**Table of minimum direct gaps for crystals that contain sulfur**

Below you'll find 6 crystals that contain sulfur with their minimum direct gaps. These are calculated values. The method was r2SCAN0, run in the unnamed code. I took structures that had already been relaxed with PBEsol. The mean atomic mass is not a result of the calculations. It follows from the formula.

| crystal | structure | minimum direct gap (eV) | mean atomic mass (u) |
|---|---|---|---|
| SrCu2S2 | I4/mmm | 2.92 | 56 |
| Sr6CSN2 | P4/mmm | 1.41 | 60 |
| Sr6SiSN2 | P4/mmm | 1.60 | 61 |
| LaSO | Cmce | 4.11 | 62 |
| Sr6GeSN2 | P4/mmm | 1.45 | 66 |
| Cu6Hg3As4S12 | R3 | 2.17 | 67 |

In this set, the mean atomic mass doesn't follow the minimum direct gap in any clear direction. The series Sr6CSN2 1.41 eV, Sr6SiSN2 1.60 eV, Sr6GeSN2 1.45 eV changes only one element, down the periodic table. The minimum direct gap is not monotonic here.